Computed density and volume per atom for crystals of four elements

For 18 crystals of four elements we calculated the density and volume per atom with MACE-MPA-0, using MACE 0.3.16. The results are collected in the table below.

```
crystal,structure,density (g/cm³),volume per atom (Å³)
Fe3CoNi5Pt3,Pmmm,12.19,12.543
ZrTa5Ge3C3,P3m1,9.92,17.438
Ti2TaCo8Ni,Pmm2,9.40,11.880
ZrHfCo4Ge4,Cmmm,9.04,14.616
BaHfBi2O6,R32,8.02,17.176
AlCoNiCu,P4mm,7.32,11.803
ZnCdRh4O8,F-43m,7.02,12.115
Ba2GeSnO6,P4/mmm,6.84,13.641
CoNi5Pd2Si8,Pm,6.46,12.681
Ge2Bi2Te4Se,Cm,6.45,32.989
Ba3Zr3In2C2,P-4m2,5.83,26.762
HfSi2Ge3N8,Pm,5.31,12.616
ZrTiGe2O8,P2/m,5.26,10.855
Zr2Al12WMo,Pmmm,5.15,15.842
Ti2Si3Sn2C3,R3m,4.82,15.628
Ga4AsP2N,Pm,4.71,18.943
Li2CdSiO4,Pmm2,4.70,9.637
YSc3AlN5,R3m,4.62,11.542
```

In this table, volume per atom and density show no clear relation to each other. The rule to keep in mind: density = mean atomic mass / volume per atom. Take the mass in u and the volume in Å³, then multiply by 1.6605 to obtain g/cm³. Group the rows into the 5 crystals that contain cobalt and the rest. The first group has a mean density of 8.88 g/cm³, the second a mean of 6.05 g/cm³.